The density of states near the Fermi level and substitution energy in this table came from PBE calculations run in GPAW 26.7.0, one for each of the 9 sulfur-doped crystals.

```
crystal    crystal structure                                                            defect  DOS within 0.4 eV of the Fermi level (states/eV per atom)  substitution energy (eV)
TiAlC2                  R-3m                                         S-doped, cell of 28 atoms                                                       0.35                     -2.13
Sc2PBr3               P4/mmm                                         S-doped, cell of 24 atoms                                                       0.28                     -1.84
Si2GeC                  P3m1                                         S-doped, cell of 36 atoms                                                       0.20                     -0.54
LaB4C2                  Amm2                                         S-doped, cell of 28 atoms                                                       0.14                     -0.21
LiFeP                 P4/nmm                                         S-doped, cell of 24 atoms                                                       0.47                     -0.15
PdTeSe                  P3m1                                         S-doped, cell of 27 atoms                                                       0.44                      0.23
Na2Re2AsP               P4mm  S-doped, +3% biaxial strain in the (001) plane, cell of 24 atoms                                                       0.54                      0.36
Nb4N3                 I4/mmm                                         S-doped, cell of 35 atoms                                                       0.43                      2.56
W2C                    P-31m                                         S-doped, cell of 27 atoms                                                       0.53                      2.66
```

There was a rough trend: a higher density of states near the Fermi level tended to come with a higher substitution energy. An exception we marked was S-doped TiAlC2. Its density of states near the Fermi level of 0.35 states/eV per atom was higher than the 0.14 states/eV per atom of S-doped LaB4C2, but its substitution energy of -2.13 eV came out lower than the -0.21 eV of S-doped LaB4C2.

The defect energies were for neutral defects, with atoms exchanged with the pure elements.